Maximum atomic spin moment, maximum gap near the Fermi level and change in volume per atom of point defects in crystals that contain oxygen

For each of 8 point defects in crystals that contain oxygen, the maximum atomic spin moment, maximum gap near the Fermi level and change in volume per atom were calculated using PBE as implemented in VASP, and the results are collected in the following table.

```
crystal   crystal structure                      defect  max. spin moment of an atom (μB)  max. gap near the Fermi level (eV)  change in volume (%)
MgO             zinc blende  Li-doped, cell of 32 atoms                              0.15                               3.431                −0.001
TiZnO3                  R-3  Bi-doped, cell of 40 atoms                              0.15                               1.568                 3.297
AlBO3                  R-3c  Zn-doped, cell of 40 atoms                              0.17                               5.247                 3.047
TiO2                 P2_1/c                      25% Nb                              0.27                               2.249                 2.525
V2Zn3O8                Cmce  Ga-doped, cell of 26 atoms                              0.27                               2.661                −0.704
NaYC2O6                  C2  Ga-doped, cell of 30 atoms                              0.46                               3.956                 5.509
La2O3                 P-3m1  Ce-doped, cell of 30 atoms                              0.87                               3.378                −0.411
Li2Si2O5               Ccc2   V-doped, cell of 36 atoms                              0.93                               2.733                 2.055
```

Within this set, the maximum atomic spin moment shows no systematic dependence on the change in volume per atom.